## Calculated electron–phonon coupling constant, maximum zone-centre phonon frequency without LO shift and mean nearest-neighbour distance of crystals of space group P6_3/mmc

This entry gives the calculated electron–phonon coupling constant, maximum zone-centre phonon frequency without LO shift and mean nearest-neighbour distance for 9 crystals of space group P6_3/mmc, obtained with PBEsol in the unnamed plane-wave code.

```
crystal  electron–phonon coupling λ  max. phonon at Γ, no LO shift (cm⁻¹)  mean nearest-neighbour distance (Å)
Ti3InN2                       0.545                                 576.5                                 2.21
Ag3Pt                         0.109                                 190.8                                 2.81
Ti3GaN2                       0.520                                 588.4                                 2.18
Ti3AlN2                       0.428                                 586.7                                 2.19
Hf2AlN                        0.300                                 548.3                                 2.40
Ti2SnC                        0.245                                 628.8                                 2.32
LiAuGe                        0.741                                 345.5                                 2.66
Nb2AsC                        0.422                                 627.1                                 2.32
Zr2RuB                        1.201                                 517.5                                 2.47
```

The table reveals no clear link between the electron–phonon coupling constant and the maximum zone-centre phonon frequency without LO shift. The electron–phonon coupling constant ranges from 0.109 for Ag3Pt to 1.201 for Zr2RuB.